For 7 silver-doped crystals that contain oxygen the table gives maximum atomic spin moment and gap between filled and empty levels, each value calculated at the PBEsol level with GPAW.

| crystal | crystal structure | defect | max. spin moment of an atom (μB) | gap between filled and empty levels (eV) |
|---|---|---|---|---|
| MnN2O6 | Pa-3 | Ag-doped, cell of 36 atoms | 4.18 | 0.000 |
| Ba2LaTaO6 | C2/m | Ag-doped, cell of 40 atoms | 0.31 | 0.291 |
| SnSiO4 | I-4 | Ag-doped, cell of 30 atoms | 0.12 | 0.000 |
| SiO2 | I4_1/amd | Ag-doped, cell of 30 atoms | 0.38 | 0.451 |
| MgZn2O3 | P31m | Ag-doped, cell of 36 atoms | 0.29 | 0.000 |
| ZrO2 | P4_2/nmc | Ag-doped, cell of 24 atoms | 0.29 | 0.156 |
| Mg2ZnO3 | P-3m1 | Ag-doped, cell of 24 atoms | 0.44 | 0.124 |

Sorting by maximum atomic spin moment leaves the gaps between filled and empty levels scattered, so for this set there is no clear link between them.